**Calculated density, volume per atom, formation energy and density of states near the Fermi level: crystals that contain rhodium**

The following 10 crystals that contain rhodium are listed with their density, volume per atom, formation energy and density of states near the Fermi level, as calculated in SIESTA with vdW-DF-cx.

| crystal | density (g/cm³) | volume per atom (Å³) | formation energy (eV/atom) | DOS within 0.2 eV of the Fermi level (states/eV per atom) |
|---|---|---|---|---|
| Rh2Bi (antifluorite) | 11.542 | 19.892 | 0.3497 | 0.511 |
| Rh2Sb (antifluorite) | 9.901 | 18.312 | -0.0858 | 0.445 |
| TaRhWMo (F-43m) | 14.903 | 15.700 | -0.0376 | 1.242 |
| TaRh3 (Cu3Au type) | 14.136 | 14.380 | -0.6145 | 0.539 |
| Rh2P (antifluorite) | 9.355 | 14.009 | -0.6946 | 0.322 |
| Al2RhRu (P4/mmm) | 8.010 | 13.368 | -0.8687 | 0.401 |
| FeCoPdRh (Pmmm) | 10.502 | 12.812 | 0.0355 | 1.070 |
| Cu2Rh (P-3m1) | 10.284 | 12.379 | 0.0489 | 0.819 |
| Co2Rh (CdI2 type) | 10.321 | 11.840 | 0.0876 | 1.357 |
| Co7Rh (Fmmm) | 9.720 | 11.007 | 0.0542 | 1.259 |

Co2Rh has the highest density of states near the Fermi level in the table (1.357 states/eV per atom), Rh2P the lowest (0.322 states/eV per atom). As a tendency, formation energy is higher in crystals whose density of states near the Fermi level is higher. One exception: TaRhWMo, with density of states near the Fermi level 1.242 states/eV per atom, has a formation energy of -0.0376 eV/atom, while Rh2Bi, with density of states near the Fermi level 0.511 states/eV per atom, has 0.3497 eV/atom. So TaRhWMo has the higher density of states near the Fermi level but its formation energy is lower. Crystals that contain cobalt (3 of them) average 1.229 states/eV per atom in density of states near the Fermi level. The remaining crystals average 0.611 states/eV per atom.